# Overview of electronic permittivity, shear modulus and static permittivity in crystals that contain potassium

Each of the 8 crystals that contain potassium in the table was calculated with PBEsol in VASP, and the columns give the resulting electronic permittivity, shear modulus and static permittivity.

```
crystal            electronic relative permittivity  shear modulus (GPa)  static relative permittivity
K2SiF6 (Fm-3m)                                  1.9                10.93                           5.7
KMgBO3 (P6_3/mmc)                               2.9                44.52                           7.9
CsKB6H6 (F-43m)                                 2.9                 5.62                           6.3
K3I2Br (P4/mmm)                                 3.3                 6.89                           9.7
K8Se3S (Pm-3m)                                  3.3                 9.03                           6.2
KNa2AgO2 (I4mm)                                 3.5                 7.33                           8.9
K2BaS2 (P-3m1)                                  3.9                13.77                          10.2
KLiZnTe2 (I-4m2)                                6.4                11.17                          12.6
```

In this table, shear modulus and static permittivity show no clear relation.